### Computed band gaps in crystals that contain aluminium

For this exercise I calculated the band gaps of 8 crystals that contain aluminium with r2SCAN+D3(BJ)-ATM, running the unnamed code, and collected the results in the table below. Before these calculations, I relaxed the crystal structures with a different method, r2SCAN. The formula alone fixes the mean atomic mass, so this column does not depend on the calculations.

| crystal | structure | mean atomic mass (u) | band gap (eV) |
|---|---|---|---|
| Al2CdBi2 | Cmmm | 117 | 0.000 |
| Al2In3Sb5 | R3m | 101 | 0.591 |
| Al3Ga4Sb7 | R3m | 87 | 0.737 |
| Al2In3As5 | R3m | 77 | 0.720 |
| Al2In3P5 | R3m | 55 | 1.575 |
| AlGa2AsP2 | P3m1 | 51 | 1.631 |
| Al2In3N5 | R3m | 47 | 0.620 |
| Sc2AlInO6 | R3 | 33 | 4.533 |

A larger band gap tends to come with a lower mean atomic mass here, although the pattern is not strict. Compare Al3Ga4Sb7 with Al2In3N5: with band gap values of 0.737 eV and 0.620 eV, the band gap of Al3Ga4Sb7 is larger. Its mean atomic mass, however, is higher, at 87 u against 47 u.

Take the series Al2In3N5 0.620 eV, Al2In3P5 1.575 eV, Al2In3As5 0.720 eV, Al2In3Sb5 0.591 eV. One element goes down its group step by step, yet the band gap does not change in one direction. The band gap ranges from 0.000 eV for Al2CdBi2 up to 4.533 eV for Sc2AlInO6.